# The maximum atomic spin moment and volume per atom of crystals that contain iron from calculation

Calculations with PBEsol in VASP 6.6.1 gave the maximum atomic spin moment and volume per atom for 14 crystals that contain iron, which are tabulated below.

| crystal | structure | max. spin moment of an atom (μB) | volume per atom (Å³) |
|---|---|---|---|
| LiFeAsO4 | Pnma | 3.59 | 10.990 |
| LiFePO4 | Fdd2 | 3.57 | 10.218 |
| AlFePtRh | Pmmm | 2.99 | 13.507 |
| Nd2FeNiO6 | P4/mmm | 2.94 | 10.638 |
| CrFeBi2 | P-3m1 | 2.92 | 20.297 |
| Fe3Co2Ni7 | Amm2 | 2.75 | 10.573 |
| MnFeCo2 | Imm2 | 2.73 | 11.069 |
| Fe3Pd | C2/m | 2.66 | 12.341 |
| Fe3Ni4Ir2 | Fmm2 | 2.39 | 11.511 |
| Fe7Co | Im-3m | 2.35 | 10.929 |
| CrFeAs2 | P-3m1 | 2.34 | 14.311 |
| MnFeCo | Fmm2 | 2.19 | 10.730 |
| MnFe3B2 | Fmm2 | 1.63 | 8.591 |
| In2Fe9GeC3 | P-3m1 | 1.17 | 10.786 |

The largest volume per atom in the table was found for CrFeBi2, at 20.297 Å³, and the smallest for MnFe3B2, at 8.591 Å³. The values gave no indication of a clear link between the maximum atomic spin moment and the volume per atom. For Nd2FeNiO6 and CrFeBi2, the maximum atomic spin moment was almost equal (2.94 μB against 2.92 μB), whereas the volume per atom differed clearly (10.638 Å³ against 20.297 Å³).